## Crystals that contain iron: Fermi velocity and maximum atomic spin moment

The table lists the Fermi velocity and maximum atomic spin moment of 8 crystals that contain iron, calculated with PBE in SIESTA. Prior to these calculations, each structure was relaxed using LDA. Mean atomic mass is set by the formula alone and is not a calculated quantity.

| crystal | structure | mean Fermi velocity (×10⁵ m/s) | mean atomic mass (u) | max. spin moment of an atom (μB) |
|---|---|---|---|---|
| LiFeS2 | P-3m1 | 1.271 | 31.73 | 0.9 |
| Mn2FeCo | Pmmm | 2.215 | 56.16 | 2.3 |
| FeNi | CsCl type | 2.760 | 57.27 | 2.7 |
| Fe2CoNi | Pmmm | 2.767 | 57.33 | 2.3 |
| FeNi3 | Cu3Au type | 3.165 | 57.98 | 2.8 |
| FeCoNiPt | P4mm | 2.883 | 92.14 | 2.8 |
| ZnFeTe2 | R3m | 1.234 | 94.11 | 3.1 |
| FePt | CsCl type | 3.336 | 125.46 | 3.0 |

- The largest maximum atomic spin moment in the table belongs to ZnFeTe2 (3.1 μB), the smallest to LiFeS2 (0.9 μB).
- Looking across the table, maximum atomic spin moment and mean atomic mass mostly move together, a larger maximum atomic spin moment usually meaning a higher mean atomic mass.
- Compare FeNi and Fe2CoNi: FeNi has the larger maximum atomic spin moment, 2.7 μB against 2.3 μB, yet its mean atomic mass of 57.27 u is lower than the 57.33 u found for Fe2CoNi.